The table below lists the elastic constant C13, maximum zone-centre phonon frequency without LO shift and elastic constant C44 of 13 crystals of space group P4/mbm, all calculated with PET-OMAD-S in UPET.

```
crystal   C13 (GPa)  max. phonon at Γ, no LO shift (cm⁻¹)  C44 (GPa)
Li2Cd5         24.3                                   313        4.9
Ta3B2         153.6                                   590      179.7
LaB2C2         66.1                                  1285       76.4
ReWO6          25.1                                  1019       64.4
Zr2TaGe2      100.2                                   274       92.2
Ta3Ga2        128.1                                   305      126.0
LiLa2Rh2       55.5                                   294       19.1
Li2Ga5         29.2                                   367       15.9
YB2C2          49.2                                  1340       91.8
Li2Ge5         26.2                                   366       40.0
Li2Pb5         13.7                                   245        7.3
ScB2C2         27.8                                  1412       64.4
CrWO6          40.6                                  1024       42.0
```

Look down the table and a trend appears: crystals whose elastic constant C44 is higher usually have an elastic constant C13 that is higher. ReWO6 and LiLa2Rh2 go against this trend. ReWO6 has the higher elastic constant C44 (64.4 GPa against 19.1 GPa), yet its elastic constant C13 is lower, at 25.1 GPa against 55.5 GPa. A further case involves Li2Ge5 and Li2Ga5: although Li2Ge5 has the higher elastic constant C44, 40.0 GPa to the 15.9 GPa of Li2Ga5, the elastic constant C13 of Li2Ge5 is lower, 26.2 GPa against 29.2 GPa. The series ScB2C2 27.8 GPa, YB2C2 49.2 GPa, LaB2C2 66.1 GPa changes just one element, moving down a group, and the elastic constant C13 increases at every step. Ta3B2 has the highest elastic constant C13 in the table, at 153.6 GPa, and Li2Pb5 the lowest, at 13.7 GPa.